Calculated density, elastic constant C44 and mean nearest-neighbour distance of crystals of space group P-6m2 that contain silver

Ran 9 crystals of space group P-6m2 that contain silver in LAMMPS 22 Jul 2025 with EAM. The table lists the resulting density, elastic constant C44 and mean nearest-neighbour distance. The mean atomic mass column comes from the formula, not from the calculations.

```
crystal  mean atomic mass (u)  density (g/cm³)  C44 (GPa)  mean nearest-neighbour distance (Å)
Co6NiAg                    65             9.02      54.46                                2.525
NiAg9                     103            10.25      24.58                                2.814
Al7Ag                      37             3.63      16.74                                2.835
TiCo2Ag                    68             7.90      43.25                                2.681
Co3Ag                      71             9.24      47.79                                2.520
CoCu2Ag                    73             9.16      26.31                                2.566
Ag3Pd                     108            10.83      26.19                                2.828
AgAu2Pt                   174            17.53      24.80                                2.817
TiTaAg2                   111            10.41      16.28                                2.882
```

The elastic constant C44 of Co6NiAg is the highest here, 54.46 GPa. That of TiTaAg2 is the lowest, 16.28 GPa. Elastic constant C44 and mean nearest-neighbour distance tend to move in opposite directions here. There are exceptions. Compare Ag3Pd and NiAg9. Ag3Pd has the higher elastic constant C44, 26.19 GPa against 24.58 GPa. But its mean nearest-neighbour distance is larger, 2.828 Å against 2.814 Å. 4 crystals contain cobalt. Their mean elastic constant C44 is 42.95 GPa. The others average 21.72 GPa.